## Films with (11-20) faces: calculated ionisation energy, minimum direct gap and electron affinity

The ionisation energy, minimum direct gap and electron affinity in this table belong to 20 films with (11-20) faces and result from calculations with LDA in Quantum ESPRESSO.

| crystal | crystal structure | film | ionisation energy (eV) | minimum direct gap (eV) | electron affinity (eV) |
|---|---|---|---|---|---|
| AlGaInAs3(11-20) | P3m1 | 6.1 Å | 5.3 | 0.561 | 5.043 |
| YAlO3(11-20) | P3m1 | 6.6 Å | 5.0 | 3.251 | 1.762 |
| NaAlSeS(11-20) | R3m | 9.0 Å | 5.0 | 1.774 | 3.229 |
| MgZn4S5(11-20) | R3m | 7.6 Å | 6.2 | 2.528 | 3.704 |
| Ga2InSbAs2(11-20) | P3m1 | 8.4 Å | 5.0 | 0.881 | 4.177 |
| ZnSiN2(11-20) | R3m | 7.6 Å | 5.8 | 1.256 | 4.505 |
| Sc2InN3(11-20) | P3m1 | 6.9 Å | 4.4 | 1.315 | 3.081 |
| AlB3As2P2(11-20) | R3m | 8.5 Å | 5.3 | 0.768 | 4.986 |
| Cd2TeSe(11-20) | P3m1 | 11.0 Å | 5.6 | 1.180 | 4.403 |
| GaAlP2(11-20) | P3m1 | 7.6 Å | 5.9 | 1.778 | 4.170 |
| NaYF4(11-20) | R-3m | 5.7 Å | 7.9 | 5.940 | 1.954 |
| Al2CO(11-20) | P-6m2 | 6.9 Å | 5.5 | 2.545 | 3.138 |
| Cd3Te2Se(11-20) | P3m1 | 8.9 Å | 5.5 | 1.276 | 4.226 |
| Zn2AsBr(11-20) | R3m | 6.1 Å | 5.6 | 1.389 | 4.201 |
| MgSnSeS(11-20) | R3m | 3.9 Å | 5.4 | 2.390 | 3.216 |
| AlGaPN(11-20) | P3m1 | 6.9 Å | 5.4 | 1.548 | 3.808 |
| Al2In3AsP4(11-20) | R3m | 4.0 Å | 5.7 | 1.977 | 3.947 |
| Ge3C(11-20) | P3m1 | 8.9 Å | 4.8 | 0.221 | 4.613 |
| SnC(11-20) | wurtzite | 3.5 Å, H-capped | 5.6 | 3.956 | 2.010 |
| LiTaO3(11-20) | R3c | 10.2 Å | 7.2 | 3.429 | 3.806 |

As the minimum direct gap rises, the electron affinity tends to fall. The tendency breaks for Al2In3AsP4(11-20) and Sc2InN3(11-20). With 1.977 eV against 1.315 eV, the minimum direct gap of Al2In3AsP4(11-20) is larger, yet its electron affinity (3.947 eV) is larger than that of Sc2InN3(11-20) (3.081 eV). Compare LiTaO3(11-20) and MgSnSeS(11-20) as well. Of the two, LiTaO3(11-20) shows the larger minimum direct gap, 3.429 eV against 2.390 eV, and still its electron affinity of 3.806 eV is larger than the 3.216 eV of MgSnSeS(11-20). Split the table into the 5 crystals that contain arsenic and the rest. The mean electron affinity is 4.471 eV in the first group and 3.442 eV in the second. AlGaInAs3(11-20) has the largest electron affinity in the table, 5.043 eV, and YAlO3(11-20) has the smallest, 1.762 eV.